Maximum shift of a host atom and defect formation energy in a set of point defects in crystals that contain boron

Here I have collected maximum shift of a host atom and defect formation energy for 17 point defects in crystals that contain boron. All values were calculated with MACE-MPA-0+D3(BJ), using MACE.

```
crystal    crystal structure                                                                       defect  max. shift of a host atom (Å)  defect formation energy (eV)
BPO4                     I-4                                                  B vacancy, cell of 47 atoms                            0.2                          10.9
BN                         –                                           N vacancy, sheet, cell of 31 atoms                            0.1                           6.2
Al2Ga2BP5                R3m                                   Ga vacancy (site 1 of 2), cell of 29 atoms                            0.3                           2.8
B2SbP                   P3m1                                             P interstitial, cell of 37 atoms                            0.7                           2.6
Ga3InB2P6               P3m1                                    P vacancy (site 5 of 6), cell of 35 atoms                            0.9                           2.0
B6As                    R-3m                             As-on-B antisite (next to 6 B), cell of 56 atoms                            0.2                           1.9
AlB2P3                Cmc2_1                                                  B vacancy, cell of 71 atoms                            0.2                           1.9
Al4BAs5                  R3m                            As-on-Al antisite (site 2 of 4), cell of 40 atoms                            0.1                           1.8
BP                         –                                     B-on-P antisite, sheet, cell of 32 atoms                            0.1                           1.7
BPS4                    I222   P-on-S antisite, +2.4% biaxial strain in the (001) plane, cell of 36 atoms                            0.2                           1.6
Al2BAs3                 P3m1                            As-on-Al antisite (site 2 of 2), cell of 24 atoms                            0.1                           1.5
Ga5BAs6                 P3m1                                   As vacancy (site 4 of 6), cell of 47 atoms                            1.2                           1.4
Na3BN2                P2_1/c                                   Na vacancy (4-fold site), cell of 23 atoms                            0.4                           1.3
B6AsP5                    Cm                             As-on-P antisite (site 5 of 5), cell of 36 atoms                            0.1                           0.9
Al3BAs2P2               P3m1                   Al-on-As antisite (next to 1 Al and 3 B), cell of 32 atoms                            0.1                           0.7
AlBN2                    R3m                                           B-on-Al antisite, cell of 64 atoms                            0.2                           0.0
Al3BN4                 P-42m  Al-on-B antisite, +2.4% biaxial strain in the (001) plane, cell of 32 atoms                            0.2                          -2.0
```

In this table I see no clear relation between defect formation energy and maximum shift of a host atom. The defect formation energy is highest for the B vacancy in BPO4, with 10.9 eV, and lowest for the Al-on-B antisite in Al3BN4, with -2.0 eV. The defect energies are for neutral defects, with atoms exchanged with the pure elements.